Calculations with SevenNet-0 in SevenNet gave the densities of 15 crystals that contain zirconium. These values are collected in the table. The mean atomic mass is not a calculated result. It follows from the formula.

```
crystal             density (g/cm³)  mean atomic mass (u)
ZrCuF6 (Fm-3m)                 3.32                 33.59
BaSrZr2S6 (P-6m2)              3.91                 59.98
Sc5Zr3Si8 (C2)                 4.18                 45.20
BaCaZr2O6 (Cmmm)               5.17                 45.59
BaSrZrO4 (Cmcm)                5.38                 54.31
ZrS (rock salt)                5.66                 61.64
ZrS (NiAs type)                5.71                 61.64
ZrRuO4 (I4_1md)                5.85                 42.72
BaZrO3 (I4/mcm)                5.96                 55.31
Zr2NbO6 (P-3m1)                6.18                 41.26
ZrFe3Mo3Si6 (Cmm2)             6.37                 55.01
Ce2ZrZnO6 (Fm-3m)              6.54                 53.28
ZrHfTi2O8 (C2/m)               6.54                 41.12
ZrNbZn2 (P4mm)                 7.40                 78.72
ZrTaAlC3 (Imm2)                8.05                 55.86
```

No clear trend links the mean atomic mass to the density in these crystals. The density ranges from 3.32 g/cm³ for ZrCuF6 to 8.05 g/cm³ for ZrTaAlC3.